### Calculated electron affinity, band gap and ionisation energy for sheets that contain sulfur

The table below lists the electron affinity, band gap and ionisation energy of 6 sheets that contain sulfur. All values were calculated with HSEsol in VASP. Before these calculations, the crystal structures were relaxed with r2SCAN+D3(BJ), which is another method.

<table>
<tr><th>crystal</th><th>form</th><th>electron affinity (eV)</th><th>band gap (eV)</th><th>ionisation energy (eV)</th></tr>
<tr><td>HfSnS4</td><td>2 layers</td><td>6.222</td><td>1.0</td><td>7.247</td></tr>
<tr><td>Sb2S3</td><td>single layer</td><td>5.066</td><td>1.2</td><td>6.223</td></tr>
<tr><td>Hf2TiSe3S3</td><td>single layer</td><td>5.190</td><td>1.0</td><td>6.163</td></tr>
<tr><td>WS2</td><td>single layer</td><td>3.832</td><td>2.3</td><td>6.140</td></tr>
<tr><td>Bi2Te2S</td><td>2 layers</td><td>4.647</td><td>1.0</td><td>5.665</td></tr>
<tr><td>InSbS</td><td>2 layers</td><td>3.637</td><td>2.0</td><td>5.656</td></tr>
</table>

The band gap and the electron affinity tend to move in opposite directions, so a larger band gap usually comes with a smaller electron affinity. An exception is Sb2S3: its band gap is larger than that of Bi2Te2S (1.2 eV against 1.0 eV), yet its electron affinity is larger (5.066 eV against 4.647 eV).